**Exercise on crystals of space group P4/mmm: minimum optical phonon frequency and density**

For this exercise we calculated the minimum optical phonon frequency and density of 10 crystals of space group P4/mmm with CHGNet 0.3.0, using the chgnet package, and collected the results in the table.

```
crystal    min. optical phonon at Γ (cm⁻¹)  density (g/cm³)
KZr2FeO6                           −388.70            4.482
CrReO6                             −380.03            5.255
Sr2TiCoO6                          −209.44            5.298
LaYV2O6                            −208.44            5.851
KRuSn2O6                           −293.59            5.918
La2MnFeO6                          −117.97            6.553
Ba2NbBiO6                          −311.80            6.787
AlFeBi2O6                          −226.00            8.575
AlCoBi2O6                          −189.01            9.002
CoPt                                 79.08           15.750
```

In most cases, the crystal with the higher density also has the higher minimum optical phonon frequency. A counterexample is found in Ba2NbBiO6 and Sr2TiCoO6: 6.787 g/cm³ against 5.298 g/cm³ in density, so Ba2NbBiO6 has the higher density, but −311.80 cm⁻¹ against −209.44 cm⁻¹ in minimum optical phonon frequency, so its minimum optical phonon frequency is lower. AlFeBi2O6 and LaYV2O6 likewise do not follow the pattern, because AlFeBi2O6 combines the higher density (8.575 g/cm³ versus 5.851 g/cm³) with a minimum optical phonon frequency that is lower (−226.00 cm⁻¹ versus −208.44 cm⁻¹). The density ranges from 4.482 g/cm³ for KZr2FeO6 to 15.750 g/cm³ for CoPt.

Look for negative entries in the phonon table. By convention these are imaginary frequencies, and an imaginary frequency tells us that the structure is not stable as given.